## Elastic constant C33, bulk modulus and density of states near the Fermi level of crystals of space group P3m1 that contain phosphorus

This table lists 15 crystals of space group P3m1 that contain phosphorus. For each one it gives the elastic constant C33, bulk modulus and density of states near the Fermi level. All values were calculated with PBEsol in the unnamed plane-wave code.

\begin{tabular}{lrrr}
\hline
crystal & C33 (GPa) & bulk modulus (GPa) & DOS within 0.2 eV of the Fermi level (states/eV per atom) \\
\hline
HfTiPC & 244.1 & 183.0 & 0.586 \\
In2AuP3 & 100.9 & 74.4 & 0.494 \\
HfMoPC & 513.7 & 221.2 & 0.447 \\
TaVMoP3 & 435.7 & 212.2 & 0.410 \\
TiTaMoP3 & 392.9 & 193.4 & 0.382 \\
AlB2AsP2 & 278.8 & 108.3 & 0.226 \\
InB2SbP2 & 230.4 & 90.3 & 0.179 \\
AlGaAsP3 & 109.6 & 67.8 & 0.174 \\
Ga2InBi2P & 89.9 & 45.3 & 0.162 \\
In3AsPN & 140.8 & 71.5 & 0.118 \\
B4PN3 & 777.1 & 259.9 & 0.079 \\
Al4PN3 & 275.7 & 150.7 & 0.062 \\
In3Sb2P & 90.8 & 48.1 & 0.055 \\
Ga3SbAsP & 136.9 & 65.2 & 0.031 \\
In2BP3 & 194.8 & 77.7 & 0.029 \\
\hline
\end{tabular}

The elastic constant C33 runs from 89.9 GPa for Ga2InBi2P up to 777.1 GPa for B4PN3. Now compare the bulk modulus with the elastic constant C33. A higher bulk modulus mostly comes with a higher elastic constant C33. But look at HfTiPC and AlB2AsP2. HfTiPC has the higher bulk modulus, 183.0 GPa against 108.3 GPa. Yet its elastic constant C33 is lower: 244.1 GPa against 278.8 GPa. Here's another one. In2AuP3 has the higher bulk modulus, 74.4 GPa against 65.2 GPa for Ga3SbAsP. But its elastic constant C33 is lower: 100.9 GPa against 136.9 GPa.

We cannot tell from these calculations whether each crystal can actually be made. Some exist only on paper.